The following table gives calculated values of formation energy, mean nearest-neighbour distance and density for 9 crystals of space group I4_1md. The calculations were carried out in the unnamed plane-wave code at the r2SCAN+rVV10 level.

```
crystal  formation energy (eV/atom)  mean nearest-neighbour distance (Å)  density (g/cm³)
IrRuO4                       -1.119                                1.942              9.5
LaInPb                       -0.509                                3.045              8.1
LaInBi                       -0.613                                3.101              7.9
TaCrO4                       -2.880                                1.946              7.6
HfSiO4                       -3.205                                1.801              7.4
TiTaO4                       -3.196                                1.968              7.2
LaInSb                       -0.741                                3.028              6.8
NiAsO4                       -1.250                                1.814              6.0
SiGeO4                       -2.408                                1.782              5.4
```

The mean nearest-neighbour distance spans a range from 1.782 Å for SiGeO4 up to 3.101 Å for LaInBi. On the whole, the formation energy is higher where the mean nearest-neighbour distance is larger, even if not every pair of crystals follows this pattern. Not all crystals follow the trend, as TiTaO4 and NiAsO4 show. The mean nearest-neighbour distance is larger for TiTaO4 (1.968 Å versus 1.814 Å), but the formation energy of TiTaO4, -3.196 eV/atom, is lower than that of NiAsO4, -1.250 eV/atom. Although the mean nearest-neighbour distance is almost identical for IrRuO4 (1.942 Å) and TaCrO4 (1.946 Å), their formation energy differs markedly, at -1.119 eV/atom against -2.880 eV/atom.